I calculated the minimum direct gaps of 12 crystals that contain tantalum with PBE, using GPAW 26.7.0, and collected the results in the table below. The structures used here had already been relaxed with r2SCAN. The mean atomic mass is not a result of the calculations. It follows directly from each formula.

| crystal | mean atomic mass (u) | minimum direct gap (eV) |
|---|---|---|
| Ta3VSe10 (Amm2) | 98.82 | 0.32 |
| TaN (I4_1md) | 97.48 | 0.85 |
| TaNbS5 (Pmm2) | 62.02 | 0.92 |
| Sr2TaAlO6 (P4/mmm) | 47.92 | 1.69 |
| Ta2O5 (I4/mmm) | 63.13 | 1.69 |
| TaAgO3 (R-3c) | 67.36 | 1.82 |
| TaNO (P2_1/c) | 70.32 | 2.10 |
| LaTaO4 (Cmmm) | 63.98 | 2.81 |
| La2LuTaO7 (Cmmm) | 67.79 | 3.06 |
| LuTaO4 (C2/c) | 69.99 | 4.20 |
| Mg4Ta2O9 (P-3c1) | 40.21 | 4.31 |
| LuTaO4 (P2/c) | 69.99 | 4.41 |

- The minimum direct gap is largest for LuTaO4 (P2/c), at 4.41 eV, and smallest for Ta3VSe10, at 0.32 eV.
- The minimum direct gap and the mean atomic mass appear unrelated in this set of crystals.
- Averaged over the 9 crystals that contain oxygen, the minimum direct gap is 2.90 eV. For the rest it is 0.70 eV.